**Computed band gaps of crystals that contain titanium**

Calculations with the unnamed code at the HSE06+D3(BJ)-ATM level supply the band gaps of the 12 crystals that contain titanium assembled in the table. Structural relaxation preceded the calculations and was performed with PBEsol. Only the mean atomic mass is independent of the calculations, being determined by the formula alone.

```
crystal    structure  band gap (eV)  mean atomic mass (u)
TiZnO3           R-3            4.8                 32.25
SrTiAl2O6     P4/mmm            1.3                 28.54
SrTiO3        I4/mcm            3.5                 36.70
TiSiC2           R3m            2.1                 24.99
ZrHf2TiO8       C222            4.6                 52.01
Ba2TiSnO6       Amm2            3.9                 53.72
CdTiO3           R-3            4.7                 41.65
Sr2TiSnO6       Pmm2            3.9                 43.78
ZrHfTi2O8       Pmm2            3.6                 41.12
TiSi2O6           C2            6.1                 22.23
Ti2ZnCdO6         R3            4.8                 36.95
TiSiO4            C2            5.7                 23.32
```

Knowing the mean atomic mass of a crystal in this set says little about its band gap, since the two vary without any evident pattern.